**Computed formation energy and transverse speed of sound of crystals of space group I-4**

What follows is a table of 9 crystals of space group I-4 with their formation energy and transverse speed of sound. None of the values is measured. All were calculated at the PET-MAD-S 1.6 level using UPET 0.3.1.

\begin{tabular}{lrr}
\hline
crystal & formation energy (eV/atom) & transverse speed of sound (km/s) \\
\hline
MgCu2PbTe4 & -0.3698 & 1.464 \\
ZnCdSnPbAs4 & -0.1487 & 2.035 \\
BeCdGe2As4 & -0.1589 & 2.662 \\
MgHg4S5 & -0.5108 & 1.438 \\
Zn2GeSnAs4 & -0.2374 & 2.578 \\
MgCdSi2As4 & -0.3034 & 2.743 \\
MgCu2GeTe4 & -0.3429 & 1.880 \\
MgCu2SnTe4 & -0.3965 & 1.766 \\
Si4Ge5Sn & 0.0291 & 3.128 \\
\hline
\end{tabular}

If we compare the formation energy with the transverse speed of sound, we find that the two rise together for the most part. The tendency does not always hold. For ZnCdSnPbAs4 the formation energy is -0.1487 eV/atom, for MgCdSi2As4 it is -0.3034 eV/atom. The transverse speed of sound of ZnCdSnPbAs4 is 2.035 km/s, which is lower than the 2.743 km/s of MgCdSi2As4. Of all the crystals listed, Si4Ge5Sn has the highest formation energy (0.0291 eV/atom) and MgHg4S5 the lowest (-0.5108 eV/atom). If we change only one element and move it down its group, the formation energy does not change in one direction: MgCu2GeTe4 -0.3429 eV/atom, MgCu2SnTe4 -0.3965 eV/atom, MgCu2PbTe4 -0.3698 eV/atom.